Crystals of space group P4/mmm: density and formation energy

For 11 crystals of space group P4/mmm, the density and formation energy were calculated with PBEsol in VASP and are given below.

| crystal | density (g/cm³) | formation energy (eV/atom) |
|---|---|---|
| Sc2InBN4 | 5.061 | -0.6029 |
| ScTaGe2O6 | 6.119 | -2.0844 |
| Ta3Ge5 | 11.373 | 0.1703 |
| Y2PBr3 | 4.313 | -1.5637 |
| Cs2GeSnCl6 | 3.590 | -1.4301 |
| HfTiV2C2N2 | 8.048 | -1.0438 |
| Fe6CoNi | 8.530 | 0.0144 |
| Zr3HfS8 | 4.992 | -1.3310 |
| La6AlSb | 6.920 | -0.4256 |
| Zr2AuAsO6 | 6.961 | -1.7838 |
| FeCo2Cu | 9.106 | 0.0825 |

Crystals with a higher density tend to have a higher formation energy as well. ScTaGe2O6 has a higher density than Cs2GeSnCl6, 6.119 g/cm³ against 3.590 g/cm³, but a lower formation energy, -2.0844 eV/atom against -1.4301 eV/atom. This runs against the trend. For La6AlSb and Zr2AuAsO6 the density nearly matches (6.920 g/cm³, 6.961 g/cm³), while the formation energy clearly does not (-0.4256 eV/atom, -1.7838 eV/atom). The formation energy ranges from -2.0844 eV/atom for ScTaGe2O6 to 0.1703 eV/atom for Ta3Ge5.